For 12 crystals of space group Pm, the volume per atom and maximum zone-centre phonon frequency without LO shift were calculated with SevenNet-0 using SevenNet. The results are collected in the following table.

| crystal | volume per atom (Å³) | max. phonon at Γ, no LO shift (cm⁻¹) |
|---|---|---|
| ZrHfRe2Si2 | 16.1 | 433.55 |
| NiPt7Si6Ge2 | 15.4 | 378.24 |
| ZrHf2TiSi4 | 16.8 | 363.46 |
| PdIrSiGe | 15.7 | 350.38 |
| HfTiSiGe | 16.7 | 338.77 |
| ZrHf2Ta3Sb2 | 20.0 | 211.77 |
| Mg4Te2SeS | 29.4 | 313.63 |
| PdPtSiGe | 16.0 | 326.74 |
| CoPtIr2Si4 | 13.9 | 387.66 |
| Ni6Pt2Si7Ge | 13.2 | 379.95 |
| GdY3Ga4O12 | 11.5 | 628.23 |
| InAg7AuSn | 19.5 | 160.33 |

Of all crystals listed, Mg4Te2SeS shows the largest volume per atom (29.4 Å³). At the other end of the range stands GdY3Ga4O12, with 11.5 Å³. Crystals with a higher maximum zone-centre phonon frequency without LO shift tend to have a smaller volume per atom, although the relation is not strict.

A counterexample is provided by ZrHfRe2Si2 and NiPt7Si6Ge2. The former has the higher maximum zone-centre phonon frequency without LO shift, 433.55 cm⁻¹ as opposed to 378.24 cm⁻¹, but the larger volume per atom, 16.1 Å³ as opposed to 15.4 Å³. ZrHf2TiSi4 and PdPtSiGe also depart from the tendency. The maximum zone-centre phonon frequency without LO shift of ZrHf2TiSi4 is higher (363.46 cm⁻¹ compared with 326.74 cm⁻¹), but its volume per atom is larger, at 16.8 Å³ against 16.0 Å³ for PdPtSiGe. Averaged over the 8 crystals that contain silicon, the volume per atom is 15.5 Å³. The average for the other crystals is 20.1 Å³.

Whether all of these crystals can actually be made is not addressed by calculations of this kind. Several exist only on paper.